Sheets that contain selenium, calculated minimum direct gap and electron affinity

Below are the calculated minimum direct gap and electron affinity of 7 sheets that contain selenium. All values were obtained with r2SCAN+D4 in VASP.

```
crystal               form  minimum direct gap (eV)  electron affinity (eV)
Sb2Se3            2 layers                      0.5                     4.9
Sb2AsPSe8     single layer                      0.7                     4.7
Bi2Sb2Te3Se3  single layer                      1.1                     4.5
Sb2TeSe2      single layer                      1.2                     4.6
InSe              2 layers                      1.5                     4.4
GaSe          single layer                      2.6                     3.5
AlSe              4 layers                      2.6                     3.5
```

Averaged over the 4 crystals that contain antimony, the electron affinity is 4.7 eV, against 3.8 eV for the rest. Where the electron affinity is larger, the minimum direct gap is usually smaller. The tendency does not hold for Sb2TeSe2 and Bi2Sb2Te3Se3. Although Sb2TeSe2 has the larger electron affinity, 4.6 eV compared with 4.5 eV, its minimum direct gap of 1.2 eV is larger than the 1.1 eV of Bi2Sb2Te3Se3.